### Screening of crystals of three elements: densities of states near the Fermi level

Listed below are the densities of states near the Fermi level of 9 crystals of three elements, as obtained from calculations at the LDA level with GPAW 26.7.0. Structural relaxation was carried out beforehand with a different method, r2SCAN. The mean atomic mass is determined by the formula of each crystal and is therefore independent of the calculations.

| crystal | structure | mean atomic mass (u) | DOS within 0.2 eV of the Fermi level (states/eV per atom) |
|---|---|---|---|
| ZrVW | Imma | 108.67 | 1.2 |
| ZrNi2Si2 | I4/mmm | 52.96 | 0.6 |
| TlCu2Se2 | I4/mmm | 97.88 | 0.5 |
| Hf3Ti3C4 | P3m1 | 72.71 | 0.4 |
| BaZrAl8 | C2/m | 44.44 | 0.4 |
| Hf3TiN4 | Cmmm | 79.92 | 0.4 |
| Zr3HfN4 | Cmmm | 63.52 | 0.3 |
| InCu5Sn2 | Pmm2 | 83.75 | 0.3 |
| HfCu2P2 | P-3m1 | 73.51 | 0.1 |

With a density of states near the Fermi level of 1.2 states/eV per atom, ZrVW stands at the top of the set. HfCu2P2 stands at the bottom, with 0.1 states/eV per atom. For the crystals listed, mean atomic mass and density of states near the Fermi level appear to be unrelated, at least in any clear way. Crystals that contain hafnium, 4 in number, show a mean density of states near the Fermi level of 0.3 states/eV per atom, while the others show 0.6 states/eV per atom.